## A comparison of densities across crystals of space group C2/m

Using PBEsol in SIESTA 5.4.2, I worked out the densities for 9 crystals of space group C2/m, and these calculated values make up the table below. The mean atomic mass in the table is not a calculated result, as it follows directly from the chemical formula.

\begin{tabular}{lrr}
\hline
crystal & mean atomic mass (u) & density (g/cm³) \\
\hline
Rh3Te4 & 117 & 8.8 \\
ReMo4 & 114 & 12.4 \\
Si & 28 & 2.2 \\
MgHgTe10 & 125 & 6.5 \\
ZrHf5N6 & 89 & 12.8 \\
HfTiSn2S8 & 60 & 4.5 \\
ZrTiSn2S8 & 53 & 3.9 \\
NbVW2 & 128 & 13.7 \\
Zr6As5C & 78 & 6.9 \\
\hline
\end{tabular}

Of the crystals in the table, NbVW2 has the highest density (13.7 g/cm³) and Si has the lowest density (2.2 g/cm³). Broadly speaking, the density and the mean atomic mass rise together, though there are some exceptions.

One exception concerns ZrHf5N6 and MgHgTe10. The density is higher for ZrHf5N6 (12.8 g/cm³) than for MgHgTe10 (6.5 g/cm³), while the mean atomic mass of ZrHf5N6, at 89 u, is lower than that of MgHgTe10, at 125 u. The lower density of MgHgTe10 compared with ZrHf5N6, despite its heavier atoms, is explained by the space they occupy: the volume per atom is 31.94 Å³ for MgHgTe10 and 11.51 Å³ for ZrHf5N6. Since density is mean atomic mass over volume per atom, the larger volume more than offsets the extra mass.